For this entry we calculated the volume per atom, density and elastic constant C33 of 11 crystals that contain gallium, using PW91 as implemented in SIESTA 5.4.2. The mean atomic mass is not a calculated result. It follows directly from the formula.

| crystal | mean atomic mass (u) | volume per atom (Å³) | density (g/cm³) | C33 (GPa) |
|---|---|---|---|---|
| GaBP2 (R3m) | 35.6 | 16.4 | 3.6 | 256 |
| YGaN2 (P-4m2) | 46.7 | 15.1 | 5.1 | 157 |
| GaP (wurtzite) | 50.3 | 21.2 | 3.9 | 175 |
| GaH2F (P4/mmm) | 22.7 | 12.0 | 3.1 | 259 |
| LaGa2 (P6/mmm) | 92.8 | 24.3 | 6.3 | 102 |
| CaGa2Se4 (I-4) | 70.8 | 27.2 | 4.3 | 23 |
| GaAlSb2 (P3m1) | 85.1 | 30.3 | 4.7 | 102 |
| GaAlN2 (P3m1) | 31.2 | 11.3 | 4.6 | 365 |
| SrGa2 (P6/mmm) | 75.7 | 26.4 | 4.8 | 61 |
| YGa2 (P6/mmm) | 76.1 | 21.2 | 6.0 | 97 |
| LuGaIn2 (P4/mmm) | 118.6 | 22.7 | 8.7 | 84 |

There is a rough trend in the table: a larger volume per atom mostly comes with a lower elastic constant C33. Take GaAlSb2 (volume per atom 30.3 Å³, elastic constant C33 102 GPa) and LuGaIn2 (volume per atom 22.7 Å³, elastic constant C33 84 GPa). The first has the larger volume per atom, but its elastic constant C33 is higher, which goes against the trend. Of all the entries, GaAlN2 has the highest elastic constant C33, at 365 GPa, and CaGa2Se4 has the lowest, at 23 GPa.

Expect PW91 to give volumes slightly above the measured ones, and densities slightly below.